For 14 crystals of space group I4/mmm, density of states near the Fermi level and Fermi velocity were computed at the LDA level with Elk, as listed below. All geometries come from a prior relaxation with PBEsol. The column of mean atomic mass was taken from the formulas, not computed.

```
crystal,mean atomic mass (u),DOS within 0.2 eV of the Fermi level (states/eV per atom),mean Fermi velocity (×10⁵ m/s)
HfH2,60.17,0.2,5.2
ZrCd2,105.35,0.6,5.5
TiGa3,64.26,0.4,5.5
Sn,118.71,0.5,15.3
TaW2,182.88,0.4,8.3
ZrH2,31.08,0.2,4.6
Si2Sn,58.29,0.5,12.3
SnH2,40.24,0.2,10.3
In,114.82,0.4,15.1
TiAl3,32.20,0.4,4.6
TaMo2,124.28,0.4,8.1
PdIr2,163.62,1.3,4.2
NbGa3,75.52,0.2,3.5
AlTc2,73.66,0.5,4.4
```

The mean atomic mass and the Fermi velocity do not follow each other in any clear way here.